# Calculated lattice parameter c, elastic constant C44 and Young's modulus of crystals of the NiAs type

The 9 crystals of the NiAs type below are listed with their lattice parameter c, elastic constant C44 and Young's modulus, computed by PBEsol in GPAW 26.7.0.

```
crystal   c (Å)  C44 (GPa)  Young's modulus (GPa)
HfSe     7.4040      149.8                  226.7
ZrSe     7.3621      149.0                  203.8
ScS      6.3483       93.8                  172.4
NiSb     5.0720       70.3                  148.7
ScTe     6.9586       69.8                   93.0
NiBi     5.1670       56.3                  117.8
RhTe     5.6044       34.2                  105.4
NiSe     5.1060       22.9                   84.0
PdTe     5.6115       20.9                   66.3
```

The elastic constant C44 is highest for HfSe and lowest for PdTe, at 149.8 GPa and 20.9 GPa respectively. A higher elastic constant C44 mostly goes with a higher Young's modulus in these crystals.

Counter to this, ScTe combines a higher elastic constant C44 than NiBi (69.8 GPa against 56.3 GPa) with a lower Young's modulus (93.0 GPa against 117.8 GPa). Crystals that contain selenium (3 in the table) average 107.2 GPa in elastic constant C44, against 57.5 GPa for the others.